**Calculated Poisson's ratio, minimum optical phonon frequency, Debye temperature and bulk modulus of crystals that contain zirconium**

Using UPET, the Poisson's ratio, minimum optical phonon frequency, Debye temperature and bulk modulus of 14 crystals that contain zirconium were calculated with PET-OMat-S. The results are tabulated below.

```
crystal            Poisson's ratio  min. optical phonon at Γ (cm⁻¹)  elastic Debye temperature (K)  bulk modulus (GPa)
ZrNbCu2 (Amm2)                0.44                               94                            190               126.2
Sc2ZrNbAg4 (Pmm2)             0.36                               46                            241                92.4
Zr2TaP3 (I4/mmm)              0.29                               14                            400               147.7
ZrNiH2 (Cmmm)                 0.34                             -550                            436               142.7
ZrPdRuSi2 (I-4m2)             0.29                              101                            443               174.0
ZrTaAlC (P-3m1)               0.22                               64                            453               143.8
Li5ZrP3 (C2/c)                0.23                              114                            463                46.6
ZrTiSi (P-62m)                0.27                              150                            466               128.0
ZrNi6Si4 (P-6m2)              0.31                              120                            488               183.3
Zr4Al2CN (P-3m1)              0.23                               66                            501               123.3
ZrTa2Si6 (C222)               0.21                              104                            523               161.4
ZrTi3Si4 (Pm)                 0.24                              159                            582               142.1
Zr4CN3 (C2/m)                 0.25                              147                            642               232.5
ZrVC2 (P4/mmm)                0.22                              203                            758               237.2
```

Of the listed crystals, ZrVC2 has the highest minimum optical phonon frequency, at 203 cm⁻¹, and ZrNiH2 the lowest, at -550 cm⁻¹. In general, the minimum optical phonon frequency is higher where the Debye temperature is higher. Not all crystals follow this pattern. For ZrNiH2, the Debye temperature is 436 K and thus higher than the 190 K of ZrNbCu2, while the minimum optical phonon frequency of ZrNiH2 (-550 cm⁻¹) is lower than that of ZrNbCu2 (94 cm⁻¹). A similar Debye temperature, 436 K for ZrNiH2 and 443 K for ZrPdRuSi2, is accompanied by a clearly different minimum optical phonon frequency: -550 cm⁻¹ and 101 cm⁻¹ respectively.

As is customary, imaginary phonon frequencies are reported here with a negative sign. A structure for which they appear is not stable in the form considered.